VASP was used to calculate the maximum atomic spin moments of 16 crystals of space group C2/c with r2SCAN, and the results were entered in the table. Structural relaxation had been carried out earlier with a different method, PBE+U. The mean atomic mass listed for each crystal followed from its formula and was not computed.

| crystal | max. spin moment of an atom (μB) | mean atomic mass (u) |
|---|---|---|
| CaNiF5 | 2.20 | 28 |
| Na2Mn3GaO8 | 3.77 | 29 |
| LiCrGe2O6 | 2.87 | 30 |
| LiCdCoF6 | 3.24 | 32 |
| SrCr4O7 | 2.94 | 34 |
| LaVSO6 | 1.78 | 35 |
| Cr4CdO7 | 2.94 | 36 |
| BaCrSiO5 | 2.21 | 37 |
| NbMnGaO5 | 4.56 | 37 |
| CrSbO2F2 | 2.84 | 41 |
| GaInFe2O5 | 3.65 | 42 |
| Sr3MnNiO6 | 3.67 | 43 |
| Rb2Zn2CoO4 | 2.57 | 47 |
| MnTlCu2F7 | 4.50 | 47 |
| VHgF5 | 1.84 | 50 |
| Cs4Ni2O5 | 1.76 | 66 |

The mean atomic mass of a crystal here gave no useful indication of its maximum atomic spin moment. Divided into the 4 crystals that contain manganese and the remaining ones, the table gave mean values of maximum atomic spin moment of 4.12 μB and 2.57 μB. Whether every one of these crystals can be made was not shown by these calculations. Some of them exist only on paper.